# Distance to the site's neighbours, maximum gap near the Fermi level, substitution energy and change in volume per atom of aluminium-doped crystals

Below are the distance to the site's neighbours, maximum gap near the Fermi level, substitution energy and change in volume per atom of 10 aluminium-doped crystals. Each value was computed with PBE in GPAW 26.7.0.

| crystal | crystal structure | defect | mean distance to neighbours (Å) | max. gap near the Fermi level (eV) | substitution energy (eV) | change in volume (%) |
|---|---|---|---|---|---|---|
| Si3Ge2 | R3m | Al-doped, cell of 40 atoms | 2.4590 | 0.244 | 0.40 | 0.540 |
| Si7Ge5 | Cm | Al-doped, cell of 24 atoms | 2.4459 | 0.402 | 0.67 | 0.591 |
| Si4Ge | R3m | Al-doped, cell of 30 atoms | 2.4493 | 0.452 | 0.68 | 0.866 |
| Si5Ge3 | Cm | Al-doped, cell of 32 atoms | 2.4513 | 0.530 | 0.63 | 0.371 |
| TiPtGe | half-Heusler | Al-doped, cell of 24 atoms | 2.5849 | 0.787 | 0.32 | 0.306 |
| ZnCdSeS | P3m1 | Al-doped, cell of 32 atoms | 2.4025 | 0.947 | 0.01 | −0.450 |
| ZnCd2S3 | P3m1 | Al-doped, cell of 24 atoms | 2.3535 | 1.046 | 0.37 | 1.685 |
| HfGeSn2O8 | Immm | Al-doped, cell of 24 atoms | 1.9820 | 1.580 | −1.18 | −2.749 |
| Cs2SnCl6 | Fm-3m | Al-doped, cell of 36 atoms | 2.3373 | 2.551 | −0.17 | −1.182 |
| SiGeO4 | P-42_1m | Al-doped, cell of 24 atoms | 1.8976 | 2.607 | 0.65 | 1.893 |

Of the crystals listed, Al-doped Si4Ge has the highest substitution energy, 0.68 eV, and Al-doped HfGeSn2O8 has the lowest, −1.18 eV. In most of the table, where the change in volume per atom is larger, the substitution energy is higher as well.

Al-doped ZnCd2S3 and Al-doped Si7Ge5 run against this tendency. Although the change in volume per atom of Al-doped ZnCd2S3 is larger, 1.685 % as against 0.591 %, its substitution energy (0.37 eV) is lower than that of Al-doped Si7Ge5 (0.67 eV). In the same way, the substitution energy of Al-doped SiGeO4 (0.65 eV) is lower than that of Al-doped Si4Ge (0.68 eV), even though Al-doped SiGeO4 has the larger change in volume per atom of the two (1.893 % and 0.866 % respectively). Among the 5 crystals that contain silicon, the substitution energy averages 0.61 eV, and among the others it averages −0.13 eV. The defects carry no charge, and the atoms added or removed are exchanged with the pure elements.